The table lists longitudinal speed of sound, Young's modulus and Debye temperature for 14 crystals that contain tin, calculated with MACE-MPA-0 in MACE 0.3.16.

| crystal | structure | longitudinal speed of sound (km/s) | Young's modulus (GPa) | elastic Debye temperature (K) |
|---|---|---|---|---|
| Si2Ge3Sn | Cm | 4.8 | 77.39 | 295.8 |
| CaTi2SnO6 | Amm2 | 5.6 | 111.73 | 445.6 |
| La2TiSnO6 | R-3 | 4.6 | 66.31 | 271.9 |
| Be2SiSnP4 | I-4 | 6.5 | 116.89 | 474.4 |
| Cu3Au5Sn8 | C2/m | 3.1 | 52.16 | 164.8 |
| Zn2Cu4GeSnSe8 | Amm2 | 4.0 | 58.23 | 235.7 |
| Ta4GeSnC4 | P3m1 | 4.0 | 69.36 | 209.3 |
| AgPd2Sn | P4/mmm | 3.8 | 94.17 | 235.8 |
| AgAu3Sn4 | Pmma | 2.9 | 37.14 | 133.3 |
| Ga2Cd3SnO8 | Cm | 5.3 | 98.81 | 334.9 |
| Si5SnN8 | Pm | 8.7 | 223.60 | 700.4 |
| Zr2Sn2SeS7 | Cm | 4.0 | 52.39 | 257.3 |
| Si2SnN4 | Pm | 7.3 | 172.15 | 556.3 |
| CdCu2SnSe2S2 | Fmm2 | 4.0 | 50.86 | 224.2 |

The Young's modulus of Si5SnN8, 223.60 GPa, is the highest in the table. That of AgAu3Sn4, 37.14 GPa, is the lowest. As a tendency, Debye temperature is higher in crystals whose Young's modulus is higher. The tendency does not hold for Ta4GeSnC4 and Zr2Sn2SeS7. Although the Young's modulus of Ta4GeSnC4 (69.36 GPa) is higher than that of Zr2Sn2SeS7 (52.39 GPa), its Debye temperature (209.3 K) is lower than that of Zr2Sn2SeS7 (257.3 K). Mean Young's modulus: 147.51 GPa for the 4 crystals that contain silicon, 69.12 GPa for the rest.